### Volume per atom and density computed for crystals that contain iron

Below are the volume per atom and density of 14 crystals that contain iron. The calculations used SevenNet-l3i5 as implemented in SevenNet.

```
crystal,structure,volume per atom (Å³),density (g/cm³)
FeNiB2,Imma,8.108,6.972
FeO,rock salt,10.232,5.830
MnFeGe2,P2_1,13.003,8.175
Mn3GaFe3As,P-4m2,12.296,8.052
MnFeAs,P-62m,13.012,7.900
FeSb,Cmcm,17.480,8.436
LuFe2Si2,I4/mmm,14.523,7.840
Ba3CdFe2O6,C2/m,16.872,6.004
FeNi,CsCl type,11.281,8.430
FePd3,Pmmm,14.329,10.867
FePt,CsCl type,14.385,14.483
Fe4Co,I4/mmm,11.797,7.948
FeAsS,P2_1/c,14.477,6.225
Sr2ZrFeO6,Fm-3m,13.251,5.242
```

The volume per atom is largest for FeSb, at 17.480 Å³, and smallest for FeNiB2, at 8.108 Å³. In this table the density and the volume per atom show no clear relation. Density follows from two quantities: the mean atomic mass and the volume per atom. Dividing the first, in u, by the second, in Å³, and multiplying by 1.6605 yields g/cm³. The density hardly separates FeSb (8.436 g/cm³) from FeNi (8.430 g/cm³). Their volumes per atom, 17.480 Å³ and 11.281 Å³, are clearly apart.